**Band gaps for crystals that contain sulfur**

We calculated the band gaps for 12 crystals that contain sulfur with B3LYP in PySCF 2.15.1, and the results are listed below. A different method, PBE+D3(BJ), was used earlier to relax the crystal structures. The mean atomic mass in the table is not a result of the calculations. It follows directly from the chemical formula.

```
crystal,structure,mean atomic mass (u),band gap (eV)
GeS2,I-42d,46,3.75
SnS2,CdI2 type,61,2.43
SnS2,P4_2/nmc,61,2.26
HfS2,CdI2 type,81,2.21
InS,P6_3/mmc,73,1.91
SnSeS,P2/m,77,1.85
WMoS4,P-6m2,68,1.82
InS,C2/m,73,1.81
WSeS,P-3m1,98,1.71
Sn2Se3S,P3m1,84,1.60
Mo2TeSe2S,P3m1,85,1.28
PbS2,P4_2/nmc,90,0.00
```

The band gap runs from 0.00 eV for PbS2 up to 3.75 eV for GeS2. The mean atomic mass and the band gap tend to move in opposite directions: where the mean atomic mass is higher, the band gap is mostly smaller. The trend is not followed by HfS2 and WMoS4. The mean atomic mass of HfS2 is higher (81 u, against 68 u for WMoS4), while the band gap of HfS2, at 2.21 eV, is larger than the 1.82 eV of WMoS4.